### The effective hole mass and effective electron mass of crystals that contain titanium

My calculations with r2SCAN in VASP gave the effective hole mass and effective electron mass of the 12 crystals that contain titanium shown in the table. All structures were taken from an earlier relaxation with PBE. I did not calculate the mean atomic mass, since it can be worked out from the chemical formula alone.

| crystal | structure | hole mass (mₑ) | mean atomic mass (u) | electron mass (mₑ) |
|---|---|---|---|---|
| TiO2 | I4_1/amd | 1.49 | 26.6 | 0.644 |
| TiSiO4 | I4_1md | 1.58 | 23.3 | 2.205 |
| Zr2HfTiSe8 | P-4m2 | 0.27 | 86.7 | 0.203 |
| HfTiPb2O6 | R3m | 0.67 | 73.7 | 1.415 |
| TiSiC2 | P3m1 | 0.73 | 25.0 | 0.901 |
| HfTiPb2O6 | P4mm | 0.57 | 73.7 | 0.901 |
| Hf4Ti2SiGeO16 | Pmmm | 1.85 | 48.6 | 1.273 |
| TiSnPb2O6 | Pm | 0.64 | 67.7 | 0.607 |
| TiSiO4 | Cmmm | 1.87 | 23.3 | 0.896 |
| TiSn3S8 | R-3m | 0.98 | 55.0 | 0.582 |
| TiVO4 | P2_1/m | 5.96 | 27.1 | 1.426 |
| Zr2TiSiO8 | I-4m2 | 4.31 | 32.2 | 1.642 |

There is a rough trend in the table. The crystals with a larger effective hole mass usually have a lower mean atomic mass. For Hf4Ti2SiGeO16 and TiSiC2, the relation is reversed. The effective hole mass of Hf4Ti2SiGeO16 is larger (1.85 mₑ against 0.73 mₑ), but its mean atomic mass is higher (48.6 u against 25.0 u). Averaged over the 3 crystals that contain lead, the effective hole mass is 0.63 mₑ. For the remaining crystals the average is 2.12 mₑ.

Whether all of these crystals can be made is not something calculations of this kind can show, and some are known only on paper.